# Crystals of three elements: calculated formation energy, density of states near the Fermi level, volume per atom and net spin moment per atom

The table below lists the formation energy, density of states near the Fermi level, volume per atom and net spin moment per atom of 13 crystals of three elements, calculated with optB88-vdW in SIESTA.

```
crystal   structure  formation energy (eV/atom)  DOS within 0.2 eV of the Fermi level (states/eV per atom)  volume per atom (Å³)  net moment per atom (μB)
CoNiPd2          Cm                        0.06                                                      1.243                  13.2                     0.792
BaFe2As2     I4/mmm                       -0.55                                                      0.907                  20.4                     0.000
CrMoN2         R-3m                       -0.70                                                      0.554                   9.7                     0.690
Co2NiRu      P4/mmm                        0.14                                                      1.463                  11.6                     0.908
ReSnSe4        P2/m                       -0.19                                                      0.587                  24.5                     0.160
CoAg2Au        Pmm2                        0.28                                                      1.020                  16.2                     0.443
Y2CoAg       P4/mmm                       -0.31                                                      0.809                  20.9                     0.113
CoNiCu         Imm2                        0.09                                                      1.229                  11.2                     0.739
HfMnB         P-62m                       -0.57                                                      0.628                  12.3                     0.475
BaCr2As2     I4/mmm                       -0.56                                                      0.730                  21.8                     0.000
PtReTe4        P2/m                        0.08                                                      0.681                  27.1                     0.118
Co2NiCu      P4/mmm                        0.12                                                      1.363                  11.2                     0.978
MnCo2Ni      P4/mmm                        0.01                                                      1.613                  10.8                     0.949
```

Crystals with a larger volume per atom tend to have a smaller net spin moment per atom. The trend does not hold for Co2NiRu and CrMoN2. Although the volume per atom of Co2NiRu is larger, at 11.6 Å³ compared with 9.7 Å³, its net spin moment per atom is larger: 0.908 μB against 0.690 μB.